## A table of Debye temperature and maximum zone-centre phonon frequency without LO shift for crystals that contain oxygen

Here we have 8 crystals that contain oxygen, and for each one the Debye temperature and maximum zone-centre phonon frequency without LO shift were calculated with MACE-MPA-0, using MACE.

| crystal | structure | elastic Debye temperature (K) | max. phonon at Γ, no LO shift (cm⁻¹) |
|---|---|---|---|
| Sr2GaAgO4 | P4/mmm | 328.3 | 638.6 |
| KLaTi2O6 | Fm-3m | 657.2 | 825.7 |
| Mg2Zn5CdO8 | Cm | 378.6 | 536.3 |
| BaSn2PbO6 | Pmm2 | 416.5 | 622.4 |
| YAl3O6 | C2/m | 654.3 | 843.4 |
| SiO2 | rutile | 1150.5 | 923.9 |
| HfGeO4 | P-42_1m | 529.7 | 779.9 |
| Y2TaNbO8 | Immm | 488.1 | 758.0 |

- Of all the crystals here, the Debye temperature is highest for SiO2 (1150.5 K) and lowest for Sr2GaAgO4 (328.3 K).
- Looking across the table, a higher Debye temperature tends to come with a higher maximum zone-centre phonon frequency without LO shift.
- The tendency does not hold for every pair. KLaTi2O6 has the higher Debye temperature (657.2 K against 654.3 K for YAl3O6), yet its maximum zone-centre phonon frequency without LO shift of 825.7 cm⁻¹ is lower than that of YAl3O6, at 843.4 cm⁻¹.